The table below lists the outward shift of the neighbours, maximum shift of a host atom and defect formation energy of 14 point defects in crystals that contain tellurium, all calculated with rev-vdW-DF2 in VASP 6.6.1.

```
crystal      crystal structure                                                       defect  mean outward shift of neighbours (Å)  max. shift of a host atom (Å)  defect formation energy (eV)
PtGeSb2Te5                P3m1                                 Ge vacancy, cell of 35 atoms                                -0.039                            0.4                          -0.4
GeSb2Te2Se2                R3m  Ge-on-Sb antisite (next to 3 Sb and 3 Te), cell of 28 atoms                                -0.105                            0.3                           0.1
Bi2Sb2Te3S3                R3m             Te-on-S antisite (site 3 of 3), cell of 30 atoms                                 0.117                            0.1                           0.4
ScGe2SbTe5                P3m1            Sb-on-Ge antisite (site 1 of 2), cell of 36 atoms                                 0.079                            0.1                           0.8
NbWTe4                   P-6m2                           W-on-Nb antisite, cell of 24 atoms                                -0.054                            0.1                           1.0
BiSb3Te3Se3                 Cm  Se-on-Sb antisite (next to 3 Se and 3 Te), cell of 30 atoms                                -0.048                            0.3                           1.2
Bi4Te3S3                   R3m            Te-on-Bi antisite (site 3 of 4), cell of 30 atoms                                -0.065                            0.2                           1.6
TiWMo2Te8                 Pmm2         Te vacancy (next to 1 Mo and 2 Ti), cell of 23 atoms                                 0.275                            0.5                           1.7
Ge2Bi2Te5                P-3m1                  Te vacancy (next to 6 Ge), cell of 35 atoms                                -0.065                            0.2                           2.3
TaWTe4                   P-6m2                  Te vacancy (next to 3 Ta), cell of 23 atoms                                -0.221                            0.3                           2.4
TaMoTe4                  P-6m2                  Te vacancy (next to 3 Ta), cell of 23 atoms                                -0.219                            0.3                           2.4
MoTeSe                   P-3m1                                 Te vacancy, cell of 23 atoms                                -0.060                            0.1                           2.5
Mo4Te4Se3S                  Pm                   Se vacancy (site 1 of 3), cell of 23 atoms                                -0.045                            0.1                           3.2
WMo3Te4S4                   Pm                   Mo vacancy (site 2 of 3), cell of 23 atoms                                -0.024                            0.5                           3.6
```

At the top stands the Mo vacancy in WMo3Te4S4, whose defect formation energy of 3.6 eV is the highest in the table. At the other end lies the Ge vacancy in PtGeSb2Te5, at -0.4 eV. There is no obvious trend linking outward shift of the neighbours to defect formation energy among these crystals. The 5 crystals that contain antimony have a mean defect formation energy of 0.4 eV, against 2.3 eV for the rest. All defects here carry no charge. Their energies assume that atoms are exchanged with the pure elements.